Here you find 8 crystals that contain tin. For each of them, the effective electron mass and minimum direct gap were calculated with PBE in Quantum ESPRESSO, and the table shows the results.

| crystal | electron mass (mₑ) | minimum direct gap (eV) |
|---|---|---|
| CaSnF6 (R-3) | 0.78 | 5.4 |
| SnO2 (I-4) | 0.53 | 2.2 |
| SnO2 (I4/m) | 0.30 | 1.9 |
| ZnGeSn2O4 (Cm) | 0.52 | 1.8 |
| CsSnI2Cl (Pmmm) | 0.78 | 1.8 |
| MgAl2SnO6 (R32) | 0.31 | 1.6 |
| Zn2SnO4 (Imma) | 0.20 | 0.9 |
| HfSnS4 (Imma) | 0.18 | 0.3 |

Among the crystals in the table, 5 contain oxygen. Their mean effective electron mass is 0.37 mₑ, compared with 0.58 mₑ for all others. The effective electron mass and the minimum direct gap tend to move together in this table, although not every pair of crystals follows the pattern. ZnGeSn2O4 and SnO2 (I4/m) go against this tendency. The effective electron mass is 0.52 mₑ for ZnGeSn2O4 and 0.30 mₑ for SnO2 (I4/m), so it is larger for ZnGeSn2O4, but the minimum direct gap of ZnGeSn2O4 is smaller: 1.8 eV compared with 1.9 eV.